Calculated maximum gap near the Fermi level and defect formation energy of point defects in crystals that contain tin

The table lists the maximum gap near the Fermi level and defect formation energy of 14 point defects in crystals that contain tin, calculated with r2SCAN+D3(BJ) in GPAW.

| crystal | crystal structure | defect | max. gap near the Fermi level (eV) | defect formation energy (eV) |
|---|---|---|---|---|
| Sn2SeS3 | Cm | S-on-Se antisite (site 2 of 2), cell of 24 atoms | 1.46 | −0.27 |
| SnSe2 | CdI2 type | Cu interstitial, cell of 28 atoms | 0.50 | 0.63 |
| SnS2 | CdI2 type | H interstitial, cell of 28 atoms | 1.58 | 0.97 |
| HfSnS4 | P-3m1 | S interstitial, cell of 25 atoms | 0.98 | 1.43 |
| GeSn3Se4S4 | P-3m1 | Kr interstitial, cell of 37 atoms | 0.60 | 1.69 |
| ZrSnSeS3 | P3m1 | S vacancy (site 2 of 3), cell of 23 atoms | 0.70 | 2.12 |
| PtSnSe2S2 | P2/m | Se vacancy, cell of 23 atoms | 0.26 | 2.13 |
| Sn4SeS7 | Cm | Se-on-Sn antisite (site 3 of 4), cell of 24 atoms | 1.27 | 2.67 |
| GeSnSe3S | P3m1 | Sn vacancy, cell of 23 atoms | 0.31 | 3.06 |
| PtSnS4 | P-3m1 | Sn vacancy, cell of 23 atoms | 1.23 | 3.76 |
| GeSnS4 | P3m1 | Sn vacancy, cell of 23 atoms | 0.26 | 3.86 |
| Hf2SnS6 | P-3m1 | Sn-on-S antisite (site 3 of 3), cell of 36 atoms | 0.70 | 4.65 |
| TiSnS4 | P-3m1 | Ti vacancy, cell of 23 atoms | 1.27 | 5.89 |
| HfSnSe3S | P3m1 | S-on-Hf antisite, cell of 24 atoms | 0.79 | 6.16 |

The 3 crystals that contain germanium have a mean maximum gap near the Fermi level of 0.39 eV. The others have a mean of 0.98 eV. For these crystals, the defect formation energy gives no clear indication of the maximum gap near the Fermi level. The defects are neutral, and their energies refer to atoms exchanged with the pure elements.